### Crystals that contain hafnium, calculated band gaps

This table holds calculated band gaps for 10 crystals that contain hafnium. The method was PBEsol+U, and the program was VASP 6.6.1. Geometry relaxation was done separately, using PBE. The mean atomic mass is not a calculated result. It follows from the formula.

```
crystal        structure  mean atomic mass (u)  band gap (eV)
ZrHfTi2O8            I-4                 41.12           3.58
BaSrZrHfO6          Pmmm                 59.07           3.31
ZrHfTi2O8             Pm                 41.12           3.22
BaSrHfSnO6          Pmmm                 61.81           3.07
ZrHf2Ti4SnO16         C2                 42.27           2.99
Zr2HfTiO8           Cmm2                 44.73           2.89
ZrHf2TiO8          P-4m2                 52.01           2.81
HfTi3O8             P2/m                 37.51           2.23
ZrHfGe2O8             Pm                 45.25           1.74
HfSn3O8             P2/m                 55.22           1.32
```

- Top of the range in band gap: ZrHfTi2O8 (I-4), 3.58 eV. Bottom: HfSn3O8, 1.32 eV.
- The band gap and the mean atomic mass show no clear relation in this table.
- The 7 crystals that contain zirconium have a mean band gap of 2.93 eV. The rest average 2.21 eV.